### The minimum direct gaps of crystals of three elements from calculation

Below are the minimum direct gaps of 12 crystals of three elements, obtained from LDA calculations in FLEUR. Before these calculations, the geometries were relaxed with rev-vdW-DF2. The mean atomic mass is not a calculated result but follows directly from the chemical formula.

```
crystal,structure,minimum direct gap (eV),mean atomic mass (u)
MgCdO2,P4/nmm,1.4,42
PbTiO3,P4mm,2.2,61
GeSnS2,P4mm,0.5,64
CdSnO2,P2_1/m,1.1,66
GePbO2,P4/nmm,1.5,78
PtSO,P3m1,1.2,81
PtAsF,P3m1,1.5,96
InBiS2,P3m1,1.6,97
PbSnS2,Pmc2_1,0.9,98
BiTeCl,P6_3mc,1.1,124
Pb2Bi2Se5,P-3m1,0.3,136
Tl2ICl,Amm2,1.5,143
```

The smallest minimum direct gap, 0.3 eV, belongs to Pb2Bi2Se5, and the largest, 2.2 eV, to PbTiO3. Ranked by mean atomic mass, the crystals show no orderly sequence in minimum direct gap. A mean minimum direct gap of 0.8 eV is found for the 3 crystals that contain tin, compared with 1.4 eV for all others.